Computed band gap and mean nearest-neighbour distance, crystals that contain lead

For 9 crystals that contain lead, the table gives the band gap and mean nearest-neighbour distance as calculated with optPBE-vdW in VASP 6.6.1. We take the mean atomic mass from the formula, not from the calculations.

| crystal | band gap (eV) | mean atomic mass (u) | mean nearest-neighbour distance (Å) |
|---|---|---|---|
| Pb3Te2Se (P-3m1) | 0.8 | 159 | 3.218 |
| CsPbBr3 (Pnma) | 2.9 | 116 | 3.147 |
| Sn2PbS3 (P-3m1) | 0.0 | 90 | 2.957 |
| PbO (CsCl type) | 0.0 | 112 | 2.791 |
| PbF2 (fluorite) | 4.5 | 82 | 2.597 |
| CaPb3F8 (Pm-3m) | 4.5 | 68 | 2.478 |
| CaPbF4 (P4/mmm) | 4.5 | 54 | 2.452 |
| Ca3PbF8 (Pm-3m) | 5.1 | 40 | 2.424 |
| SiPbO3 (cubic perovskite) | 1.3 | 57 | 2.033 |

Crystals with a larger band gap mostly have a lower mean atomic mass. The tendency does not hold for CsPbBr3 and Sn2PbS3. With 2.9 eV against 0.0 eV, CsPbBr3 has the larger band gap, yet its mean atomic mass (116 u) is higher than that of Sn2PbS3 (90 u). A mean band gap of 4.7 eV holds for the 4 crystals that contain fluorine, against 1.0 eV for the remaining ones.